Crystals that contain palladium: Poisson's ratio and maximum zone-centre phonon frequency without LO shift

The table lists Poisson's ratio and maximum zone-centre phonon frequency without LO shift for 6 crystals that contain palladium, calculated with PET-OMat-S in UPET.

| crystal | Poisson's ratio | max. phonon at Γ, no LO shift (cm⁻¹) |
|---|---|---|
| Fe2Ni4PdPt (Pmm2) | 0.2282 | 255.04 |
| Co3PdSi4 (R3) | 0.3182 | 394.11 |
| FePd (R-3m) | 0.3267 | 237.25 |
| PdMoGe2 (P2_1) | 0.3373 | 268.49 |
| Au3Pd2Pt2Rh (P2/m) | 0.3832 | 195.44 |
| La2CuPd (P4/mmm) | 0.4020 | 109.20 |

Of all entries, Co3PdSi4 reaches the highest maximum zone-centre phonon frequency without LO shift (394.11 cm⁻¹), while La2CuPd has the lowest (109.20 cm⁻¹). As a rule, the entries with higher Poisson's ratios show lower maximum zone-centre phonon frequencies without LO shift. The trend breaks for Co3PdSi4 and Fe2Ni4PdPt. Although the Poisson's ratio of Co3PdSi4 is higher, at 0.3182 against 0.2282, its maximum zone-centre phonon frequency without LO shift of 394.11 cm⁻¹ is higher than the 255.04 cm⁻¹ of Fe2Ni4PdPt.